Table of density, Debye temperature and lattice parameter a for crystals of space group Im-3

The table below lists the density, Debye temperature and lattice parameter a of 8 crystals of space group Im-3, all of which I calculated with PET-OMat-S in UPET.

| crystal | density (g/cm³) | elastic Debye temperature (K) | a (Å) |
|---|---|---|---|
| IrBi3 | 11.5 | 193.3 | 9.822 |
| IrSb3 | 8.9 | 276.4 | 9.396 |
| IrAs3 | 8.7 | 356.5 | 8.604 |
| CaRu4Sb12 | 7.6 | 258.8 | 9.395 |
| Ga12W | 7.4 | 232.1 | 7.723 |
| IrP3 | 7.2 | 504.6 | 8.075 |
| CaCu4Sb12 | 6.7 | 168.6 | 9.537 |
| TaAl12 | 3.7 | 395.4 | 7.667 |

The highest Debye temperature in the table belongs to IrP3 (504.6 K), the lowest to CaCu4Sb12 (168.6 K). A higher Debye temperature mostly goes with a smaller lattice parameter a in this table. IrSb3 has a higher Debye temperature than Ga12W (276.4 K against 232.1 K), yet its lattice parameter a is larger: 9.396 Å against 7.723 Å. In the series IrP3 504.6 K, IrAs3 356.5 K, IrSb3 276.4 K, IrBi3 193.3 K a single element is replaced by the next one down its group each time, and each replacement lowers the Debye temperature. A mean Debye temperature of 234.6 K for the 3 crystals that contain antimony stands against a mean of 336.4 K for all others.